For 7 crystals of space group P3m1, the table gives the minimum optical phonon frequency, estimated Vickers hardness and elastic constant C12 as obtained from PET-OMat-S calculations carried out with UPET 0.3.1.

| crystal | min. optical phonon at Γ (cm⁻¹) | estimated Vickers hardness (GPa) | C12 (GPa) |
|---|---|---|---|
| AlIn2Sb2P | 32 | 3.5 | 30 |
| AlIn2AsP2 | 45 | 4.8 | 39 |
| AlGa2As3 | 55 | 6.0 | 36 |
| Ga2AsP | 60 | 6.3 | 44 |
| Ga8P3N5 | 44 | 9.6 | 60 |
| Al6PN5 | 91 | 13.6 | 82 |
| SiC2 | 226 | 30.0 | 133 |

Of the crystals listed, SiC2 has the highest estimated Vickers hardness, 30.0 GPa, and AlIn2Sb2P the lowest, 3.5 GPa. There is a general tendency in the table for the estimated Vickers hardness to be higher when the elastic constant C12 is higher. An exception is found in AlIn2AsP2 and AlGa2As3, where the crystal with the higher elastic constant C12, AlIn2AsP2 (39 GPa against 36 GPa), has the lower estimated Vickers hardness, 4.8 GPa against 6.0 GPa. Among the entries, 3 crystals contain arsenic. Their estimated Vickers hardness averages 5.7 GPa, while the others average 14.2 GPa.